Data brief: Poisson's ratio and elastic constant C12 of crystals of three elements

Each row is one of 8 crystals of three elements. The columns give Poisson's ratio and elastic constant C12. Every value was calculated with PET-OMAD-S, using UPET.

```
crystal,structure,Poisson's ratio,C12 (GPa)
KCdSb,P4/nmm,0.26,10
CdNi3C,Pm-3m,0.33,124
Li3NbS4,P-43m,0.27,2
NaAsF6,Fm-3m,0.32,6
In2PN,R3m,0.32,55
MoSiN2,R-3m,0.21,178
TiZnO3,R-3,0.37,170
RbHgBr3,cubic perovskite,0.35,19
```

There is no clear pattern between the Poisson's ratio and the elastic constant C12 in this data. At the top of the Poisson's ratio range is TiZnO3, with 0.37. At the bottom is MoSiN2, with 0.21.